**Crystals of space group I4mm: elastic constant C33, lattice parameter a and shear modulus**

In this experiment 10 crystals of space group I4mm were calculated with EAM in LAMMPS 22 Jul 2025, and their elastic constant C33, lattice parameter a and shear modulus are set out below. Mean atomic masses were obtained from the formulae rather than computed.

\begin{tabular}{lrrrr}
\hline
crystal & C33 (GPa) & mean atomic mass (u) & a (Å) & shear modulus (GPa) \\
\hline
Ta2W2Mo & 371.85 & 165.11 & 3.2097 & 107 \\
FeNi3Pt & 158.33 & 85.40 & 2.6242 & 44 \\
CoNi2Pd2 & 187.78 & 77.83 & 2.6522 & 53 \\
Fe2CoPd2 & 184.08 & 76.69 & 2.8433 & 48 \\
CoNiPd & 191.00 & 74.68 & 2.6310 & 56 \\
FeCoPd & 159.31 & 73.73 & 2.6762 & 45 \\
CoNiCu & 207.54 & 60.39 & 2.5107 & 71 \\
Fe2Co2Ni3 & 191.21 & 57.95 & 2.5090 & 61 \\
Fe2Co2Ni & 187.54 & 57.65 & 2.8208 & 54 \\
Fe2CoNi2 & 159.18 & 57.60 & 2.5304 & 54 \\
\hline
\end{tabular}

On the whole, the elastic constant C33 is higher where the shear modulus is higher. The tendency fails for Fe2CoNi2 relative to Fe2CoPd2: the shear modulus is higher for Fe2CoNi2 (54 GPa, as against 48 GPa), whereas the elastic constant C33 is lower (159.18 GPa, as against 184.08 GPa). Of the crystals in the table, Ta2W2Mo has the highest elastic constant C33, at 371.85 GPa, and FeNi3Pt the lowest, at 158.33 GPa.